**A table of volume per atom and density for crystals that contain hafnium**

Using UPET with PET-OMAD-S, we calculated the volume per atom and density of 7 crystals that contain hafnium. The results are tabulated here. The formula alone determines the mean atomic mass listed in the table.

```
crystal	structure	volume per atom (Å³)	density (g/cm³)	mean atomic mass (u)
HfCo2	cubic Laves	12.927	12.689	98.79
HfTa3Si4	Pmm2	16.061	10.774	104.21
HfGe3Pb5C3	P3m1	22.357	9.089	122.37
HfSn3O8	P-42m	11.282	8.127	55.22
HfTi3CN3	Pm-3m	10.036	7.779	47.02
HfZnAl4N6	Cm	11.308	5.334	36.32
HfSi4CN8	Pm	10.749	4.578	29.64
```

Crystals with a higher mean atomic mass tend to have a higher density as well. An exception is HfGe3Pb5C3, whose mean atomic mass of 122.37 u exceeds that of HfCo2 (98.79 u), yet whose density (9.089 g/cm³) is lower than that of HfCo2 (12.689 g/cm³). HfGe3Pb5C3 is less dense than HfCo2 despite its heavier atoms because each atom takes up more room, 22.357 Å³ against 12.927 Å³. Density is mean atomic mass divided by volume per atom, so the larger volume accounts for the difference. We find the lowest density for HfSi4CN8, 4.578 g/cm³, and the highest for HfCo2, 12.689 g/cm³. On average, density is 5.897 g/cm³ for the 3 crystals that contain nitrogen and 10.170 g/cm³ for the rest.